**Formation energy and density of crystals that contain oxygen**

To get a feel for how such data can be read, we start from a table of 13 crystals that contain oxygen. Their formation energy and density were calculated with PBEsol in VASP. The mean atomic mass is listed only for comparison, since it can be found from the formula without any calculation.

| crystal | structure | mean atomic mass (u) | formation energy (eV/atom) | density (g/cm³) |
|---|---|---|---|---|
| Hf5N5O2 | C2/m | 82.9 | -2.30 | 12.13 |
| VInPb2O6 | P4/mmm | 67.6 | -1.59 | 8.70 |
| HfPbO3 | I4/m | 86.7 | -2.58 | 8.69 |
| HfTiO4 | R-3m | 48.4 | -3.24 | 8.16 |
| La2ZrPbO6 | P4/mmm | 67.2 | -2.42 | 7.32 |
| La2ScBiO6 | Fm-3m | 62.8 | -2.52 | 6.91 |
| KLiBi2O6 | R3 | 56.0 | -1.19 | 6.79 |
| TaHO3 | R-3 | 46.0 | -1.88 | 6.77 |
| BaTaSbO6 | P312 | 59.6 | -2.50 | 6.26 |
| Ba2SrCaTi4O12 | I4mm | 39.3 | -3.25 | 5.38 |
| KBa2Na3Sn2O8 | P1 | 46.8 | -1.86 | 4.85 |
| P2SeO2 | I4/mmm | 34.6 | -0.39 | 4.70 |
| SnO2 | P6_3/mmc | 50.2 | -1.24 | 2.89 |

Reading down the column, we find that the density is highest for Hf5N5O2, at 12.13 g/cm³, and lowest for SnO2, at 2.89 g/cm³. The density and the mean atomic mass generally go up together here: where the density is higher, the mean atomic mass is usually higher too. The comparison of HfTiO4 with BaTaSbO6 goes against the trend. Although HfTiO4 has the higher density of the two, 8.16 g/cm³ rather than 6.26 g/cm³, its mean atomic mass is lower: 48.4 u against 59.6 u. The heavier atoms of BaTaSbO6 would, on their own, make it denser than HfTiO4. They are, however, spread over more space, 15.81 Å³ per atom compared with 9.85 Å³, and since density is mean atomic mass over volume per atom, this is why BaTaSbO6 ends up the less dense crystal. It can also help to split the table into groups. The 3 crystals that contain hafnium have a mean density of 9.66 g/cm³, while the rest have a mean of 6.06 g/cm³.